For a first look at crystals that contain oxygen, the table shows the volume per atom and density of 16 of them, as calculated with PET-OMat-S in UPET. Unlike the other columns, the mean atomic mass is not calculated from the crystal structure but from the formula alone.

| crystal | mean atomic mass (u) | volume per atom (Å³) | density (g/cm³) |
|---|---|---|---|
| SiO2 (rutile) | 20 | 8.050 | 4.1 |
| SnSiO4 (Cmmm) | 35 | 10.218 | 5.7 |
| TiVO4 (I4_1md) | 27 | 10.504 | 4.3 |
| AlGaFe4O8 (F-43m) | 32 | 10.571 | 5.0 |
| ZrVO4 (Pc) | 34 | 11.087 | 5.1 |
| Ti2NbWO8 (Pm) | 42 | 11.532 | 6.0 |
| La2VZnO6 (P4/mmm) | 49 | 12.334 | 6.6 |
| BaTi2PbO6 (P4/mmm) | 54 | 12.822 | 6.9 |
| GaSbO4 (C2/m) | 43 | 12.944 | 5.5 |
| GaIn3O6 (Pm) | 51 | 12.952 | 6.5 |
| TaBiO4 (Pbcn) | 76 | 14.624 | 8.6 |
| PdPbO2 (Imma) | 86 | 15.771 | 9.1 |
| BaWO4 (I4_1/a) | 64 | 17.679 | 6.0 |
| SnSiO4 (I-4) | 35 | 18.444 | 3.2 |
| Si3SnO8 (R3m) | 28 | 19.775 | 2.3 |
| TiSiO4 (P-3m1) | 23 | 20.584 | 1.9 |

Crystals with a higher mean atomic mass mostly have a higher density as well. BaWO4 and La2VZnO6 go against this. With 64 u, BaWO4 has the higher mean atomic mass (for La2VZnO6 it is 49 u), but the density of BaWO4, 6.0 g/cm³, is lower than that of La2VZnO6, 6.6 g/cm³. Although its atoms are heavier, BaWO4 is less dense than La2VZnO6. The reason is the volume per atom: 17.679 Å³ for BaWO4 against 12.334 Å³ for La2VZnO6. Since density is mean atomic mass over volume per atom, that is all there is to it.